For 10 crystals of space group P4/mmm, the table gives the volume per atom, formation energy and density of states near the Fermi level. The values come from calculations with HSE06, carried out in the unnamed plane-wave code. No calculation enters the mean atomic mass. It is derived from the formula of each crystal.

| crystal | volume per atom (Å³) | formation energy (eV/atom) | DOS within 0.2 eV of the Fermi level (states/eV per atom) | mean atomic mass (u) |
|---|---|---|---|---|
| Ti5Ni3 | 14.2 | -0.27 | 0.6 | 52 |
| Ti3Al2W | 16.0 | -0.33 | 0.4 | 64 |
| WMoSi4 | 13.3 | -0.46 | 0.1 | 65 |
| V5Mo3 | 13.8 | -0.10 | 0.9 | 68 |
| Ti3Cu2W | 15.1 | 0.03 | 0.8 | 76 |
| NbVMo2 | 15.3 | -0.09 | 0.6 | 84 |
| Rh2WMo | 14.3 | -0.22 | 0.4 | 121 |
| Ta5Mo3 | 16.9 | -0.18 | 0.8 | 149 |
| ScZnAu6 | 17.5 | -0.33 | 0.3 | 162 |
| NbZnAu6 | 17.4 | -0.01 | 0.3 | 168 |

The volume per atom ranges from 13.3 Å³ for WMoSi4 to 17.5 Å³ for ScZnAu6. As a rule, a larger volume per atom goes with a higher mean atomic mass, though the rule need not hold for every pair. The tendency does not hold for Ti3Al2W and Rh2WMo. Although the volume per atom is larger for Ti3Al2W, at 16.0 Å³ compared with 14.3 Å³, its mean atomic mass of 64 u is lower than the 121 u of Rh2WMo. The comparison of Ti5Ni3 and WMoSi4 likewise runs against the tendency. Ti5Ni3 has a volume per atom of 14.2 Å³, which is larger than the 13.3 Å³ of WMoSi4. Its mean atomic mass of 52 u is nevertheless lower than the 65 u of WMoSi4. A mean volume per atom of 14.7 Å³ holds for the 5 crystals that contain molybdenum. The rest have a mean of 16.0 Å³.